## Exercise: formation energy and minimum direct gap for a set of crystals of four elements

The values in the table were not taken from experiment but calculated with PBE+D2 in Quantum ESPRESSO 7.5: they gave the formation energy and minimum direct gap of 8 crystals of four elements.

```
crystal    structure  formation energy (eV/atom)  minimum direct gap (eV)
ScAl2InN4      I-4m2                     -0.9699                     2.08
Mg2ZnCdO4       P4mm                     -1.9293                     1.93
Mg2ZnCdS4       P4mm                     -0.9688                     1.39
KSr2AsI2       P-6m2                     -1.5887                     0.99
Y2ScInN4       I-4m2                     -1.3252                     0.83
GaIn2AsP2       Imm2                     -0.1366                     0.68
KSr2AsBr2      P-6m2                     -1.7185                     0.63
KSr2AsCl2      P-6m2                     -1.7834                     0.60
```

At one end of the range stood GaIn2AsP2, with a formation energy of -0.1366 eV/atom, the highest formation energy in the table. At the other end stood Mg2ZnCdO4, with -1.9293 eV/atom. The minimum direct gap did not follow the formation energy in any clear way here. With only one element exchanged for its heavier group partner at each step, the formation energy went up every time: KSr2AsCl2 -1.7834 eV/atom, KSr2AsBr2 -1.7185 eV/atom, KSr2AsI2 -1.5887 eV/atom.